# Product of resistivity and mean free path and Drude plasma energy of crystals of two elements

Using the unnamed code with PBEsol, we computed the product of resistivity and mean free path and Drude plasma energy of 16 crystals of two elements. The table gives the values.

| crystal | structure | resistivity × mean free path (×10⁻¹⁶ Ω m²) | Drude plasma energy (eV) |
|---|---|---|---|
| Ir2B | antifluorite | 3.501 | 10.527 |
| TaV | CsCl type | 3.772 | 8.386 |
| Si3Sn | I4/mmm | 4.241 | 13.834 |
| TiRh3 | Cu3Au type | 6.926 | 6.122 |
| Al3Ag | Cmmm | 6.992 | 9.576 |
| VH2 | fluorite | 7.029 | 5.177 |
| AuSn | P2_1/m | 8.818 | 8.210 |
| YSn3 | Cu3Au type | 9.003 | 7.504 |
| CoSn | CsCl type | 9.644 | 4.900 |
| Au3Pd | Pmm2 | 10.005 | 6.710 |
| CaLi | CsCl type | 10.887 | 5.386 |
| RhO2 | rutile | 11.046 | 3.742 |
| CaPd2 | cubic Laves | 13.190 | 4.070 |
| RbSe2 | I4/mmm | 19.981 | 2.871 |
| WGe | WC type | 21.362 | 3.603 |
| SrGa4 | I4/mmm | 22.304 | 4.714 |

The product of resistivity and mean free path ranged from 3.501 ×10⁻¹⁶ Ω m² for Ir2B to 22.304 ×10⁻¹⁶ Ω m² for SrGa4. In most cases, the crystals with the higher Drude plasma energy showed the smaller product of resistivity and mean free path. An exception to this was found in AuSn compared with TiRh3: 8.210 eV against 6.122 eV for the Drude plasma energy, which is higher for AuSn, but 8.818 ×10⁻¹⁶ Ω m² against 6.926 ×10⁻¹⁶ Ω m² for the product of resistivity and mean free path, which is larger for AuSn.